# Computed formation energies of crystals of space group Pmm2

PBEsol calculations in Quantum ESPRESSO gave the formation energies listed here for 13 crystals of space group Pmm2. Unlike the other columns, the mean atomic mass followed directly from the formula.

```
crystal,mean atomic mass (u),formation energy (eV/atom)
BAsC2,27,0.62
Ti3VSi8,35,-0.60
KGaSO,39,-1.25
Ca12SiGe3O4,40,-1.61
BaCaZr2O6,46,-3.31
BaTiSO2,50,-2.60
Al3GaAs3P,51,-0.43
CoNiSiGe,55,-0.34
LiInPb2O6,63,-1.03
ZrSnPb2O6,72,-2.01
Fe2Ni5Pt,75,-0.12
Cu3Pd3Sn2,93,-0.30
Ir5Re3,190,-0.15
```

The highest formation energy was found for BAsC2, at 0.62 eV/atom. The lowest formation energy was that of BaCaZr2O6, at -3.31 eV/atom. No clear relation between formation energy and mean atomic mass was found in this table. Of the crystals listed, 6 contain oxygen. Their mean formation energy was -1.97 eV/atom, that of the others -0.19 eV/atom.